**Crystals of space group P3m1 that contain nitrogen: effective electron mass and elastic constant C11**

The table lists 6 crystals of space group P3m1 that contain nitrogen with their effective electron mass and elastic constant C11. All values were calculated with r2SCAN+D3(BJ) in the unnamed code.

```
crystal  electron mass (mₑ)  C11 (GPa)
YScAlN3                0.31     383.46
YScInN3                0.49     369.16
YScGaN3                0.38     360.30
MgGeN2                 0.17     276.30
ScGaN2                 0.23     270.69
ScInN2                 0.22     234.44
```

The effective electron mass and the elastic constant C11 tend to rise together. Where the effective electron mass is larger, the elastic constant C11 is mostly higher too. Against the trend, the elastic constant C11 of YScInN3 is lower than that of YScAlN3, at 369.16 GPa against 383.46 GPa. This holds although the effective electron mass of YScInN3 is larger, at 0.49 mₑ against 0.31 mₑ.

Consider the series YScAlN3 0.31 mₑ, YScGaN3 0.38 mₑ, YScInN3 0.49 mₑ. One element moves down its group, and the effective electron mass rises at every step. Among the crystals, 3 contain yttrium. Their mean effective electron mass is 0.39 mₑ, against 0.21 mₑ for the rest.